Here we present elastic constant C11 and lattice parameter a for 7 crystals of space group P-4m2 that contain nitrogen, all calculated with PBE in VASP.

\begin{tabular}{lrr}
\hline
crystal & C11 (GPa) & a (Å) \\
\hline
MgSnN2 & 247.31 & 3.409 \\
RbScZnN2 & 121.20 & 3.843 \\
In2PN & 141.79 & 3.895 \\
RbScCdN2 & 102.32 & 4.033 \\
Cu3Ag3N2 & 174.98 & 4.092 \\
YGaN2 & 208.85 & 3.500 \\
GaInN2 & 260.09 & 3.378 \\
\hline
\end{tabular}

As a general tendency, the lattice parameter a is smaller in crystals whose elastic constant C11 is higher. An exception appears for Cu3Ag3N2 and RbScZnN2, where Cu3Ag3N2 has the higher elastic constant C11 (174.98 GPa against 121.20 GPa) but a larger lattice parameter a (4.092 Å against 3.843 Å). At the two ends of the elastic constant C11 range sit GaInN2, with 260.09 GPa, and RbScCdN2, with 102.32 GPa.